Using VASP 6.6.1 at the revPBE level, we computed the lattice parameters a of 9 crystals with the rock-salt structure. The table collects these results. The mean atomic mass in the table is not a result of the calculations. It follows from the formula alone.

| crystal | a (Å) | mean atomic mass (u) |
|---|---|---|
| PbS | 6.059 | 119.6 |
| YSb | 6.247 | 105.3 |
| SrO | 5.249 | 51.8 |
| CaO | 4.881 | 28.0 |
| MgO | 4.278 | 20.2 |
| CdO | 4.821 | 64.2 |
| BaTe | 7.165 | 132.5 |
| InHg | 6.262 | 157.7 |
| YPt | 5.804 | 142.0 |

- Compare the lattice parameter a with the mean atomic mass: where one is larger, the other is usually higher too.
- The tendency does not hold for YSb and YPt. The lattice parameter a of YSb is larger, 6.247 Å against 5.804 Å, but its mean atomic mass, 105.3 u, is lower than that of YPt, 142.0 u.
- A clean trend appears in MgO 4.278 Å, CaO 4.881 Å, SrO 5.249 Å: with each step down the group, the lattice parameter a rises.
- No crystal in the table exceeds BaTe in lattice parameter a (7.165 Å), and none falls below MgO (4.278 Å).